**Crystals of the Cu3Au type compared by density and lattice parameter a**

This table covers 12 crystals of the Cu3Au type. Its columns give the density and lattice parameter a, computed with r2SCAN using VASP. Keep in mind that the mean atomic mass is not computed. It is fixed by the formula.

| crystal | mean atomic mass (u) | density (g/cm³) | a (Å) |
|---|---|---|---|
| BiTe3 | 148 | 8.32 | 4.907 |
| BiSe3 | 111 | 7.90 | 4.542 |
| Cd3Pd | 111 | 9.87 | 4.211 |
| Cs3Al | 106 | 2.81 | 6.315 |
| PtAs3 | 105 | 9.91 | 4.127 |
| Nb3Ag | 97 | 9.04 | 4.141 |
| Mo3Br | 92 | 9.19 | 4.051 |
| TaCo3 | 89 | 12.51 | 3.621 |
| Cd3C | 87 | 8.28 | 4.123 |
| SiGe3 | 61 | 5.50 | 4.202 |
| Si3Sb | 52 | 4.59 | 4.209 |
| Cr3Be | 41 | 6.45 | 3.489 |

The mean atomic mass and the lattice parameter a tend to move together. A higher mean atomic mass usually comes with a larger lattice parameter a. There can be exceptions. Not every pair follows this. For Mo3Br, the mean atomic mass is 92 u, above the 52 u of Si3Sb. But the lattice parameter a of Mo3Br is 4.051 Å, which is smaller than the 4.209 Å of Si3Sb. The mean atomic mass of Cs3Al is 106 u. That of PtAs3 is 105 u, nearly the same. But their lattice parameter a values, 6.315 Å and 4.127 Å, are clearly apart. Cs3Al has the largest lattice parameter a here, 6.315 Å. Cr3Be has the smallest, 3.489 Å.